## Films that contain tungsten: calculated density of states near the Fermi level and surface energy

The density of states near the Fermi level and surface energy in this table belong to 14 films that contain tungsten and result from calculations with PBE in VASP 6.6.1.

| crystal | crystal structure | film | DOS within 0.2 eV of the Fermi level (states/eV per atom) | surface energy (J/m²) |
|---|---|---|---|---|
| TiWO4(100) | Cmmm | 13.4 Å | 0.543 | 0.749 |
| W2MoSi3Ge3(010) | Cm | 7.0 Å | 0.742 | 1.880 |
| TiWSi4(110) | F222 | 4.1 Å | 0.604 | 1.928 |
| W2Si3Ge(001) | Imma | 4.0 Å | 1.010 | 1.978 |
| VWSi4(100) | C2/m | 3.9 Å | 1.204 | 2.219 |
| AgW4(010) | Fmmm | 4.5 Å | 0.770 | 2.307 |
| NbW2Mo3(010) | Amm2 | 9.0 Å | 0.764 | 2.861 |
| WMo6(110) | C2/m | 4.3 Å | 1.174 | 2.901 |
| HfVWC3(11-20) | P3m1 | 4.7 Å | 0.555 | 2.962 |
| Ta2WMo2(100) | C2/m | 6.5 Å | 1.233 | 3.060 |
| W2Mo5(110) | C2/m | 8.7 Å | 0.886 | 3.105 |
| NbWCN(11-20) | P3m1 | 8.8 Å | 0.527 | 3.167 |
| WB(001) | Cmcm | 10.9 Å | 0.581 | 3.413 |
| W6Mo(11-20) | R-3 | 6.0 Å | 1.060 | 3.595 |

In this table the density of states near the Fermi level does not follow the surface energy in any clear way. NbW2Mo3(010) (2.861 J/m²) and WMo6(110) (2.901 J/m²) hardly differ in surface energy. Their density of states near the Fermi level values, 0.764 states/eV per atom and 1.174 states/eV per atom, differ clearly.